### Calculated maximum atomic spin moment and density of states near the Fermi level for point defects in crystals that contain iron

All values in this table were calculated with PBE, using SIESTA 5.4.2. It covers the maximum atomic spin moment and density of states near the Fermi level of 9 point defects in crystals that contain iron. The geometries used were taken from prior relaxations with PBEsol.

\begin{tabular}{lrrrr}
\hline
crystal & crystal structure & defect & max. spin moment of an atom (μB) & DOS within 0.4 eV of the Fermi level (states/eV per atom) \\
\hline
LaFeO3 & R-3c & 12.5\% Cd & 3.0 & 0.482 \\
NbFeB & P-62m & B vacancy (6-fold site), cell of 26 atoms & 0.5 & 0.505 \\
FeSb3 & Im-3 & Sn-doped, cell of 32 atoms & 1.0 & 0.700 \\
MnFe3Ni12 & P4/mmm & 8.33\% Co & 3.1 & 0.837 \\
NbFeCo3Cu3 & P-4m2 & 16.7\% Zn & 2.8 & 0.874 \\
ZrFe2 & cubic Laves & Cu-doped, cell of 24 atoms & 1.7 & 0.902 \\
FeNiPt & P3m1 & 25\% Cu & 2.8 & 0.902 \\
FePd & R-3m & 25\% Ni & 2.8 & 0.907 \\
FeNi2 & I4/mmm & 11.1\% Co & 2.7 & 0.936 \\
\hline
\end{tabular}

The upper end of the density of states near the Fermi level range was 0.936 states/eV per atom, for FeNi2 with 11.1% Co. The lower end was 0.482 states/eV per atom, for LaFeO3 with 12.5% Cd. The maximum atomic spin moment did not follow the density of states near the Fermi level in any evident way. Similar density of states near the Fermi level did not mean similar maximum atomic spin moment here: Cu-doped ZrFe2 and FePd with 25% Ni had 0.902 states/eV per atom and 0.907 states/eV per atom, but 1.7 μB and 2.8 μB. A mean density of states near the Fermi level of 0.892 states/eV per atom was found for the 3 crystals that contain nickel, compared with 0.728 states/eV per atom for the remainder.